Point defects in crystals that contain lead and their distance to the site's neighbours and substitution energy

For 10 point defects in crystals that contain lead, the distance to the site's neighbours and substitution energy given below were obtained from MACE-MPA-0 calculations carried out in MACE.

```
crystal,crystal structure,defect,mean distance to neighbours (Å),substitution energy (eV)
La2PbS4,I-42d,"Sb-doped, cell of 28 atoms",3.09,1.5
PbTe,rock salt,"Nb-doped, cell of 32 atoms",2.98,1.5
PbIF,–,"Bi-doped, sheet, cell of 24 atoms",3.10,1.5
SnPb3S4,P4/mmm,"In-doped, cell of 32 atoms",2.94,0.2
PbF2,fluorite,"Na-doped, cell of 24 atoms",2.65,0.1
PbSe,rock salt,"Cl-doped, cell of 32 atoms",3.21,-0.7
Nb3Pb,Pm-3n,"Al-doped, cell of 32 atoms",2.88,-1.3
SnPbSe2,R-3m,"Sb-doped, cell of 28 atoms",2.93,0.7
PbS,I4/mmm,"Cl-doped, −0.5% biaxial strain in the (001) plane, cell of 32 atoms",3.11,-0.6
PdPb2,I4/mcm,"Cu-doped, cell of 24 atoms",2.99,0.9
```

The distance to the site's neighbours ranges from 2.65 Å for Na-doped PbF2 to 3.21 Å for Cl-doped PbSe. A comparison of the substitution energy and distance to the site's neighbours columns reveals no consistent trend.